Calculated bulk modulus and Young's modulus for a set of crystals that contain indium

The following table reports calculated values of the bulk modulus and Young's modulus for 10 crystals that contain indium, obtained at the PET-OMAD-S level in UPET.

| crystal | structure | bulk modulus (GPa) | Young's modulus (GPa) |
|---|---|---|---|
| InSe | Pnnm | 30.08 | 44.05 |
| AlGaIn2Sb2As2 | Pc | 51.37 | 64.68 |
| Al3In2Sb2P3 | Cm | 61.31 | 77.64 |
| AlGaInAs3 | P1 | 60.52 | 79.33 |
| GaIn3P4 | P-43m | 67.12 | 83.19 |
| Al3Ga2InAs3P3 | P1 | 70.37 | 92.71 |
| AlGa3In2P6 | Cm | 73.45 | 96.83 |
| Y3Al2GaIn2N8 | Cm | 152.13 | 207.58 |
| Al2InB3N6 | P3m1 | 224.31 | 279.39 |
| Sc10GaInN12 | C2/m | 195.76 | 334.11 |

At one end of the range of bulk moduli stands Al2InB3N6 with 224.31 GPa, at the other InSe with 30.08 GPa. On the whole, the Young's modulus and the bulk modulus rise together: where the Young's modulus is higher, the bulk modulus is usually higher too. A counterexample is provided by AlGaInAs3, whose Young's modulus is higher than that of Al3In2Sb2P3 (79.33 GPa against 77.64 GPa) while its bulk modulus is lower (60.52 GPa against 61.31 GPa). The 3 crystals that contain nitrogen have a mean bulk modulus of 190.73 GPa, compared with 59.17 GPa for the remainder.

These calculations leave open whether each of the crystals can be made, and several of them have so far existed only on paper.